# Electron affinity, minimum direct gap and ionisation energy of films that contain arsenic

The electron affinity, minimum direct gap and ionisation energy listed here for 11 films that contain arsenic are calculated values (HSE06@PBE, GPAW). Relaxation of the structures had been done earlier, with PBEsol.

```
crystal	crystal structure	film	electron affinity (eV)	minimum direct gap (eV)	ionisation energy (eV)
Al2InAs2P(010)	Cm	6.1 Å	4.7	1.398	5.72
Ga2SbAs(110)	–	8 Å, Sb at the surface	3.6	1.578	4.72
AlIn2As3(11-20)	P3m1	8.4 Å	3.7	1.745	5.43
Al6SbAs3P2(10-10)	P31m	6.0 Å	4.2	1.773	5.75
GaAs(11-20)	wurtzite	10.0 Å	3.7	1.920	5.45
Ga2AsP(100)	P-4m2	9.8 Å	4.0	2.086	5.43
Al2GaAsP2(010)	Imm2	11.7 Å	4.0	2.320	5.73
LiInAsCl(11-20)	R3m	8.4 Å	3.3	2.327	5.67
Al2SbAs(11-20)	P3m1	4.2 Å	3.5	2.416	5.82
AlGa4As4P(010)	Cm	4.0 Å	3.4	2.530	5.77
Al2InAsP2(11-20)	P3m1	4.0 Å	3.4	2.830	6.14
```

- A larger minimum direct gap generally goes with a higher ionisation energy here, though not in every case.
- The tendency fails for Ga2AsP(100) compared with Al2InAs2P(010). Its minimum direct gap is larger (2.086 eV against 1.398 eV), but its ionisation energy is lower (5.43 eV against 5.72 eV).
- A further exception is LiInAsCl(11-20) compared with Al6SbAs3P2(10-10). The minimum direct gap of LiInAsCl(11-20) (2.327 eV) is larger than that of Al6SbAs3P2(10-10) (1.773 eV), but its ionisation energy (5.67 eV) is lower than that of Al6SbAs3P2(10-10) (5.75 eV).
- The largest minimum direct gap belongs to Al2InAsP2(11-20), at 2.830 eV, and the smallest minimum direct gap to Al2InAs2P(010), at 1.398 eV.